For this exercise we take 11 crystals of space group Cm and tabulate their density and volume per atom, values that were calculated with PET-OMat-S+D3(BJ) using UPET. The mean atomic mass is simply obtained from the formula of each crystal, not from the calculations.

```
crystal        density (g/cm³)  volume per atom (Å³)  mean atomic mass (u)
MgGeO3                    4.40                 10.93                    29
Sc5GaInN7                 5.36                 11.22                    36
GaAsTeSe2                 6.09                 23.45                    86
Zn4TeSe3                  5.40                 24.05                    78
Mg5PbSe4S2                3.72                 26.36                    59
GaInSbP                   5.20                 26.95                    84
GaInSe2                   5.25                 27.08                    86
Al4GaSb4As                4.44                 27.68                    74
In4Se3S                   5.30                 28.51                    91
Al3In3Bi3AsP2             5.64                 29.19                    99
BiSbTe2S                  6.89                 29.77                   124
```

The volume per atom ranges from 10.93 Å³ for MgGeO3 up to 29.77 Å³ for BiSbTe2S. If we order the crystals by volume per atom, the mean atomic mass mostly increases along the list, so a larger volume per atom tends to come with a higher mean atomic mass. Al4GaSb4As and GaAsTeSe2 go against this tendency. Al4GaSb4As has the larger volume per atom (27.68 Å³ against 23.45 Å³), yet its mean atomic mass is lower: 74 u against 86 u.